# Net spin moment per atom and mean nearest-neighbour distance for a set of single layers that contain chlorine

The following table contains calculated values of the net spin moment per atom and mean nearest-neighbour distance for 7 single layers that contain chlorine. The calculations were carried out in CP2K with PBE.

```
crystal	net moment per atom (μB)	mean nearest-neighbour distance (Å)
CrClO	1.0	2.11
Fe2BiCl	1.4	2.56
Fe2AsCl	1.2	2.46
AlFeCl2O2	0.8	2.08
CrCl3	0.8	2.36
Fe2PCl	1.3	2.35
Fe2SbCl	1.3	2.52
```

As a rule, the crystals with the larger net spin moment per atom are also those with the larger mean nearest-neighbour distance. This does not hold for CrClO and CrCl3. The net spin moment per atom of CrClO is larger (1.0 μB against 0.8 μB), but its mean nearest-neighbour distance is smaller (2.11 Å against 2.36 Å).